**The band gap and lattice parameter a of crystals of space group Immm that contain platinum from calculation**

The 9 crystals of space group Immm that contain platinum in the table were treated with PBEsol in SIESTA, and their band gap and lattice parameter a are given as calculated. The column of mean atomic mass is fixed by the composition and does not depend on the calculations.

| crystal | band gap (eV) | mean atomic mass (u) | a (Å) |
|---|---|---|---|
| Rb2PtSe2 | 0.838 | 104.79 | 3.7883 |
| NiPt2Si6 | 0.000 | 68.60 | 3.9900 |
| K2PtS2 | 1.080 | 67.48 | 3.6078 |
| Na2PtS2 | 0.527 | 61.04 | 3.5194 |
| Al3CoPtRh | 0.000 | 72.98 | 4.0439 |
| Rb2PtTe2 | 0.752 | 124.24 | 4.0012 |
| Pd3Pt2 | 0.000 | 141.88 | 2.7391 |
| Rb2PtS2 | 1.097 | 86.03 | 3.6332 |
| Cs2PtS2 | 1.105 | 105.00 | 3.6888 |

Al3CoPtRh has the largest lattice parameter a in the table, at 4.0439 Å, and Pd3Pt2 the smallest, at 2.7391 Å. Between the lattice parameter a and the band gap of these crystals there is no clear connection. NiPt2Si6 and Rb2PtTe2 are almost alike in lattice parameter a, at 3.9900 Å and 4.0012 Å, while their values of band gap, 0.000 eV and 0.752 eV, are well apart.